## Computed formation energies for a set of crystals of space group Fmm2

For 9 crystals of space group Fmm2, the formation energies were calculated with PBE using Quantum ESPRESSO, and the results are collected in the following table. The mean atomic mass listed in the table is obtained from the formula, not from the calculations.

| crystal | formation energy (eV/atom) | mean atomic mass (u) |
|---|---|---|
| Al8CoNiCu4Pt2 | -0.49 | 61.11 |
| K3PSe2S2 | -0.93 | 46.29 |
| Sc6GaInN8 | -1.34 | 35.40 |
| Li3PSe2S2 | -0.85 | 34.23 |
| W5Si7Ge3 | -0.19 | 88.91 |
| Nb2WMo2 | -0.04 | 112.31 |
| AlGa3Sb2P2 | -0.25 | 67.70 |
| AlGa3As2P2 | -0.42 | 55.99 |
| Na3PSe2S2 | -0.83 | 40.25 |

The mean atomic mass and the formation energy broadly rise together. Where the mean atomic mass is higher, the formation energy is usually higher too. Comparing Al8CoNiCu4Pt2 with AlGa3As2P2 shows a departure from the tendency: Al8CoNiCu4Pt2 has the higher mean atomic mass (61.11 u versus 55.99 u) but the lower formation energy (-0.49 eV/atom versus -0.42 eV/atom).